The table below lists the density, elastic constant C33 and Debye temperature of 15 crystals that contain molybdenum, all calculated with EAM in LAMMPS.

```
crystal            density (g/cm³)  C33 (GPa)  elastic Debye temperature (K)
TiMo8 (I4/mmm)                 9.5     408.95                          456.6
TiMo2 (I4/mmm)                 8.3     289.40                          449.3
WMo6 (R-3)                    11.5     439.04                          445.9
CoMo3 (P4/mmm)                 9.7     347.72                          430.8
TiTaMo6 (P4/mmm)              10.4     370.35                          420.2
W3Mo (P4/mmm)                 16.9     490.56                          391.3
Ta2Mo5 (I4/mmm)               12.3     383.17                          381.6
TaMo2 (P-3m1)                 12.7     394.29                          375.4
TiTaMo2 (P4mm)                10.6     276.49                          371.2
TaMo2 (I4/mmm)                12.7     370.94                          369.5
Ta2W4Mo (R-3m)                17.3     426.01                          346.2
TiTa4Mo5 (P4/mmm)             12.5     301.88                          343.4
Ta2W2Mo (I4mm)                16.5     371.85                          331.9
Ta3WMo2 (P4/mmm)              15.2     325.74                          320.7
Ta2Mo (CdI2 type)             14.8     350.30                          313.0
```

The highest density in the table belongs to Ta2W4Mo, at 17.3 g/cm³, and the lowest to TiMo2, at 8.3 g/cm³. If we compare the density with the Debye temperature, the one generally rises as the other falls, though not in every case.

W3Mo does not fit this tendency: its density is higher than that of TiTa4Mo5 (16.9 g/cm³ against 12.5 g/cm³), yet its Debye temperature is higher (391.3 K against 343.4 K). A second exception concerns Ta2W4Mo and Ta2Mo. Ta2W4Mo has the higher density, 17.3 g/cm³ against 14.8 g/cm³, yet its Debye temperature is higher than that of Ta2Mo, 346.2 K against 313.0 K. Averaged over the 5 crystals that contain tungsten, the density comes to 15.5 g/cm³. For the remaining crystals the mean is 11.3 g/cm³.